**Crystals that contain fluorine, calculated density and volume per atom**

Calculated values (PET-OMat-S, UPET 0.3.1) of the density and volume per atom are listed for 8 crystals that contain fluorine. The mean atomic mass follows directly from the formula and was not calculated.

| crystal | structure | density (g/cm³) | mean atomic mass (u) | volume per atom (Å³) |
|---|---|---|---|---|
| Na3ScF6 | Fm-3m | 2.528 | 22.79 | 14.97 |
| VCuCl2F | P2/m | 3.569 | 40.88 | 19.02 |
| LaH2F | P6/mmm | 3.749 | 39.98 | 17.71 |
| YSeF | R-3m | 4.637 | 62.29 | 22.30 |
| ZnF2 | P4_2/mnm | 4.679 | 34.46 | 12.23 |
| Cu5Br4F | I4/mmm | 5.672 | 65.63 | 19.21 |
| LuSbPNF2 | Pm | 5.716 | 63.28 | 18.39 |
| CuBiF4 | R-3m | 6.550 | 58.09 | 14.73 |

The volume per atom is largest for YSeF (22.30 Å³) and smallest for ZnF2 (12.23 Å³). The mean atomic mass tends to be higher where the volume per atom is larger. LaH2F and CuBiF4 go against this. LaH2F has the larger volume per atom (17.71 Å³ against 14.73 Å³), yet its mean atomic mass is lower: 39.98 u against 58.09 u. Though Na3ScF6 and CuBiF4 differ little in volume per atom (14.97 Å³ against 14.73 Å³), their mean atomic masses differ clearly (22.79 u against 58.09 u).